# Calculated maximum atomic spin moment and gap between filled and empty levels of point defects in crystals that contain manganese

The table gives the maximum atomic spin moment and gap between filled and empty levels of 11 point defects in crystals that contain manganese, all of which I computed at the HSE06 level using the unnamed plane-wave code. All structures were relaxed with PBEsol prior to the calculations reported here.

```
crystal     crystal structure                                      defect  max. spin moment of an atom (μB)  gap between filled and empty levels (eV)
V2Mn2O7                  C2/m                  Ru-doped, cell of 33 atoms                               4.0                                      0.42
MnBi2Se4                 C2/m  Se vacancy (site 3 of 4), cell of 27 atoms                               4.4                                      0.86
MnZnAl4Te8                 C2  Al vacancy (site 2 of 2), cell of 27 atoms                               4.3                                      0.13
CsMnSb                 P4/nmm                  Bi-doped, cell of 24 atoms                               4.3                                      1.40
BaLa2MnS5              I4/mcm                  Lu-doped, cell of 36 atoms                               4.2                                      1.71
MnNiF4                   Cmmm         Mn-on-Ni antisite, cell of 24 atoms                               4.2                                      4.28
K6MnO4                 P6_3mc                Mn vacancy, cell of 43 atoms                               3.9                                      1.34
MgMn4O6                   P-1                  Ru-doped, cell of 33 atoms                               4.0                                      1.45
Na6MnCl8                Fm-3m  Cl vacancy (6-fold site), cell of 29 atoms                               4.5                                      0.62
Ca2Ti2MnO8               C2/m  O vacancy (next to 2 Ti), cell of 25 atoms                               2.5                                      1.38
K2MnF4                 I4/mmm            H interstitial, cell of 29 atoms                               4.2                                      2.52
```

No consistent trend links the maximum atomic spin moment to the gap between filled and empty levels among these crystals.